Below are 7 crystals of three elements. For each, volume per atom and density were computed with PBE in CP2K.

| crystal | volume per atom (Å³) | density (g/cm³) |
|---|---|---|
| ZrMoN2 (R-3m) | 11.208 | 7.97 |
| ZrHf6N7 (C2/m) | 11.683 | 12.79 |
| LiGa2Ge (Heusler) | 18.525 | 4.91 |
| CaAl2Ga2 (Imm2) | 21.014 | 3.69 |
| CaGa2P2 (R-3m) | 21.672 | 3.70 |
| Ca4SeS3 (Pm-3m) | 24.365 | 2.86 |
| Si4GeSn3 (Pmm2) | 26.395 | 4.26 |

The volume per atom ranges from 11.208 Å³ for ZrMoN2 to 26.395 Å³ for Si4GeSn3. Density and volume per atom run in opposite directions, as a rule. A higher density mostly comes with a smaller volume per atom. Compare Si4GeSn3 with CaAl2Ga2. The density is 4.26 g/cm³ for Si4GeSn3 and 3.69 g/cm³ for CaAl2Ga2. The volume per atom is 26.395 Å³ and 21.014 Å³. So Si4GeSn3 has the higher density and yet the larger volume per atom. Why is Si4GeSn3 the denser one? Its atoms are heavier on average, 67.6 u against 46.7 u for CaAl2Ga2. That outweighs the larger volume per atom of Si4GeSn3, since density is mass over volume. The mean volume per atom is 22.350 Å³ for the 3 crystals that contain calcium, and 16.953 Å³ for the rest.